**Films with (110) faces that contain carbon: calculated density of states near the Fermi level and surface energy**

Listed below are 9 films with (110) faces that contain carbon together with their density of states near the Fermi level and surface energy, as calculated with r2SCAN using VASP 6.6.1.

| crystal | crystal structure | film | DOS within 0.2 eV of the Fermi level (states/eV per atom) | surface energy (J/m²) |
|---|---|---|---|---|
| W6C5(110) | C2/m | 8.7 Å | 0.325 | 2.2 |
| TiNbC2(110) | P4/mmm | 4.4 Å | 0.342 | 1.8 |
| Mo6C5(110) | C2/m | 13.2 Å | 0.405 | 1.8 |
| Hf2TiC3(110) | I4/mmm | 11.3 Å | 0.132 | 1.8 |
| TiTaNb2C4(110) | P4mm | 11.1 Å | 0.386 | 1.6 |
| HfTaNbC3(110) | I4mm | 9.0 Å | 0.228 | 1.6 |
| ZrTi2CN2(110) | I4/mmm | 4.4 Å | 0.493 | 1.5 |
| ZrTiCN(110) | P4/mmm | 6.7 Å | 0.288 | 1.3 |
| LaC2(110) | I4/mmm | 5.5 Å | 0.278 | 0.7 |

Among these crystals, ZrTi2CN2(110) has the highest density of states near the Fermi level, at 0.493 states/eV per atom, and Hf2TiC3(110) the lowest, at 0.132 states/eV per atom. Within this set, the density of states near the Fermi level does not follow the surface energy in any clear way.